**Computed band gaps for crystals that contain oxygen**

We calculated the band gaps of 14 crystals that contain oxygen. The calculations used PBEsol and were run in GPAW. The mean atomic mass column is not computed. It is fixed by the chemical formula.

\begin{tabular}{lrrr}
\hline
crystal & structure & band gap (eV) & mean atomic mass (u) \\
\hline
YTlAgAuO4 & P3m1 & 0.000 & 83 \\
HfTaO4 & P-4m2 & 0.000 & 71 \\
ZrRuPb2O6 & I4mm & 0.000 & 70 \\
LaTa3O9 & C2/m & 2.284 & 64 \\
ScTiRuBiO6 & R3 & 1.073 & 50 \\
BaSr2TiCrO8 & R3m & 1.485 & 42 \\
La2YAl3O9 & Cmmm & 3.196 & 39 \\
TaNbAl2O8 & P2 & 3.299 & 38 \\
Ti2CdNiO6 & R3 & 1.167 & 36 \\
ZnNi2O4 & I4\_1/a & 0.000 & 35 \\
NbVO4 & Pmn2\_1 & 0.000 & 35 \\
YMg2PO2 & I4/mmm & 0.000 & 33 \\
KLiNb2O6 & R3 & 2.852 & 33 \\
V2AgHO6 & R3 & 1.027 & 31 \\
\hline
\end{tabular}

No clear link between the mean atomic mass and the band gap appears in these results. Of the crystals in the table, 3 contain niobium. They average 2.050 eV in band gap. The remaining crystals average 0.930 eV.